Crystals of space group C2/m, calculated minimum direct gaps

This table covers 13 crystals of space group C2/m. Listed are minimum direct gaps, calculated at the HSE06@PBE level with GPAW. Geometries come from an earlier relaxation with r2SCAN. Mean atomic mass is taken from the formula and is not an output of the calculations.

| crystal | mean atomic mass (u) | minimum direct gap (eV) |
|---|---|---|
| Pb6SeS5 | 124 | 0.79 |
| Pb6Te3Se2S | 151 | 0.92 |
| Pb4Te3Se | 161 | 1.01 |
| KSb2 | 94 | 1.20 |
| NaAu3S2 | 113 | 2.03 |
| Ge3PbO8 | 46 | 2.08 |
| InCdS2Br | 74 | 2.29 |
| Sr2SO5 | 36 | 4.75 |
| Rb12IBr10Cl | 83 | 4.79 |
| LaLuO3 | 72 | 5.80 |
| ZnH8Br2N4 | 19 | 5.83 |
| Sr2HfSnO6 | 57 | 5.97 |
| Al2O3 | 20 | 6.89 |

Minimum direct gap and mean atomic mass tend to move in opposite directions: where minimum direct gap is larger, mean atomic mass is usually lower. Compare Rb12IBr10Cl and Ge3PbO8: Rb12IBr10Cl has the larger minimum direct gap (4.79 eV, 2.08 eV), yet its mean atomic mass of 83 u is higher than that of Ge3PbO8, 46 u. The largest minimum direct gap in the table belongs to Al2O3 at 6.89 eV, the smallest to Pb6SeS5 at 0.79 eV.